### Calculated density and mean nearest-neighbour distance for crystals that contain germanium

I calculated the density and mean nearest-neighbour distance for 13 crystals that contain germanium with SevenNet-0, using SevenNet, and put the results in the table below. The mean atomic mass column comes straight from the formula, not from the calculations.

| crystal | structure | density (g/cm³) | mean nearest-neighbour distance (Å) | mean atomic mass (u) |
|---|---|---|---|---|
| PdWGe | P-62m | 13.196 | 2.49 | 121.0 |
| PdPtGe2 | Pmn2_1 | 11.103 | 2.53 | 111.7 |
| Ni3Pd3Si2Ge | P-6 | 8.806 | 2.38 | 69.3 |
| MgHfCdGeO6 | R3 | 7.052 | 1.99 | 48.4 |
| Lu2SiGeO7 | Pm | 6.570 | 1.77 | 51.1 |
| ScFeGe | P-62m | 6.003 | 2.59 | 57.8 |
| GeO2 | C2/m | 5.635 | 1.91 | 34.9 |
| Ti3VSi2Ge2 | Pm | 5.463 | 2.49 | 49.5 |
| Si3GeO8 | Pmmm | 4.665 | 1.80 | 23.7 |
| CaBe2Ge2 | P4/nmm | 4.188 | 2.52 | 40.7 |
| ZnGeP2 | P-4m2 | 4.054 | 2.37 | 50.0 |
| Si5Ge2C | R3m | 3.436 | 2.21 | 37.2 |
| ZrGe2O6 | C222 | 3.086 | 1.78 | 36.9 |

The highest density here belongs to PdWGe, at 13.196 g/cm³. The lowest density belongs to ZrGe2O6, at 3.086 g/cm³. As a rule, a higher density goes along with a higher mean atomic mass in this table, though it doesn't hold for every pair.

One exception is GeO2 compared with ZnGeP2: the density of GeO2 is higher (5.635 g/cm³ against 4.054 g/cm³), but its mean atomic mass is lower, at 34.9 u against 50.0 u. More room per atom is what makes ZnGeP2 less dense than GeO2: 20.5 Å³ versus 10.3 Å³. That outweighs the heavier atoms of ZnGeP2, since density is just mean atomic mass over volume per atom. Averaged over the 3 crystals that contain palladium, the density is 11.035 g/cm³, compared with 5.015 g/cm³ for the others. Calculations of this kind can't show whether all of these crystals can be made. A few of them exist only on paper so far.